# Computed minimum direct gaps of crystals of space group Cmcm

Calculations with LDA in GPAW were carried out for 8 crystals of space group Cmcm. The table lists the resulting minimum direct gaps. All calculations used structures previously relaxed at the rev-vdW-DF2 level. Unlike the other columns, the mean atomic mass came directly from the composition.

| crystal | mean atomic mass (u) | minimum direct gap (eV) |
|---|---|---|
| AlIn2N3 | 49.8 | 0.57 |
| AlInBN3 | 32.4 | 1.20 |
| GeTe | 100.1 | 0.63 |
| AgBiTeCl2 | 103.1 | 1.50 |
| GeS | 52.3 | 0.83 |
| GaInBN3 | 39.6 | 0.75 |
| YGaBN3 | 35.2 | 0.58 |
| GeSe | 75.8 | 0.63 |

The minimum direct gap and the mean atomic mass appeared unrelated for this set. The minimum direct gap ranged from 0.57 eV for AlIn2N3 to 1.50 eV for AgBiTeCl2.